Computed basal-plane lattice thermal conductivity at 300 K and lattice parameter a of selected crystals of space group I-42m

For 16 crystals of space group I-42m, the basal-plane lattice thermal conductivity at 300 K and lattice parameter a were calculated with PET-OMAD-S, using UPET 0.3.1, and are listed in the table.

| crystal | basal-plane lattice thermal conductivity at 300 K (W/(m K)) | a (Å) |
|---|---|---|
| MgAg2SnTe4 | 1.34 | 6.390 |
| TlCd2AgSe4 | 3.60 | 6.110 |
| Cu3SbTe4 | 3.29 | 6.034 |
| GaCd2AgSe4 | 2.70 | 6.005 |
| CdAg2SnSe4 | 0.85 | 5.974 |
| Mg2AlAgSe4 | 2.54 | 5.933 |
| CdAg2GeSe4 | 0.72 | 5.864 |
| CdAg2SiSe4 | 0.65 | 5.809 |
| Ga3AlAs4 | 25.69 | 5.670 |
| Cu3SbSe4 | 3.88 | 5.627 |
| AlGa3P4 | 50.77 | 5.447 |
| Zn2InCuS4 | 14.15 | 5.423 |
| Cu3SbS4 | 6.31 | 5.338 |
| CaLi2GeO4 | 7.36 | 5.115 |
| CaLi2SiO4 | 7.49 | 5.030 |
| Ga3AlN4 | 105.12 | 4.468 |

The basal-plane lattice thermal conductivity at 300 K is highest for Ga3AlN4 and lowest for CdAg2SiSe4, with values of 105.12 W/(m K) and 0.65 W/(m K). As a rule, the lattice parameter a is smaller where the basal-plane lattice thermal conductivity at 300 K is higher, though the trend is not strict. One exception is TlCd2AgSe4. Its basal-plane lattice thermal conductivity at 300 K of 3.60 W/(m K) is higher than the 0.65 W/(m K) of CdAg2SiSe4, but its lattice parameter a, 6.110 Å, is larger than that of CdAg2SiSe4, 5.809 Å.